# Crystals of space group R3m and their density of states near the Fermi level, product of resistivity and mean free path and volume per atom

This table gives density of states near the Fermi level, product of resistivity and mean free path and volume per atom for 16 crystals of space group R3m. The values are not measured. They were calculated with r2SCAN, using the unnamed plane-wave code.

| crystal | DOS within 0.2 eV of the Fermi level (states/eV per atom) | resistivity × mean free path (×10⁻¹⁶ Ω m²) | volume per atom (Å³) |
|---|---|---|---|
| VWCN | 0.417 | 9.34 | 9.77 |
| VWCO | 0.469 | 9.44 | 10.28 |
| TaVWC2 | 0.591 | 7.91 | 11.44 |
| TiWMoC2 | 0.662 | 10.35 | 11.64 |
| VMoC2 | 0.665 | 8.90 | 12.02 |
| VWC2 | 0.582 | 9.02 | 12.06 |
| ZrVWC2 | 0.299 | 15.84 | 12.23 |
| VWCS | 0.690 | 9.11 | 12.30 |
| HfTaVC2 | 0.357 | 25.33 | 12.48 |
| NbAlC | 0.190 | 20.86 | 12.61 |
| HfWMoC2 | 0.635 | 9.51 | 12.64 |
| TiTaC | 0.644 | 10.01 | 13.52 |
| Nb2AlC | 0.365 | 13.23 | 14.55 |
| ZrTiC | 0.572 | 14.05 | 15.17 |
| ZrAs | 0.255 | 55.11 | 20.48 |
| BaZn2Ni | 0.630 | 13.55 | 22.49 |

The density of states near the Fermi level is highest for VWCS, at 0.690 states/eV per atom, and lowest for NbAlC, at 0.190 states/eV per atom. When the crystals are compared by density of states near the Fermi level, those with a higher density of states near the Fermi level mostly have a smaller product of resistivity and mean free path.

Compare TiWMoC2 and VWC2. TiWMoC2 has the higher density of states near the Fermi level, 0.662 states/eV per atom against 0.582 states/eV per atom. Its product of resistivity and mean free path, however, is larger: 10.35 ×10⁻¹⁶ Ω m² against 9.02 ×10⁻¹⁶ Ω m². For the 3 crystals that contain molybdenum, the mean density of states near the Fermi level is 0.654 states/eV per atom, compared with 0.466 states/eV per atom for the others. This type of calculation does not establish that all of these crystals can be made, and some of them have never existed outside calculations.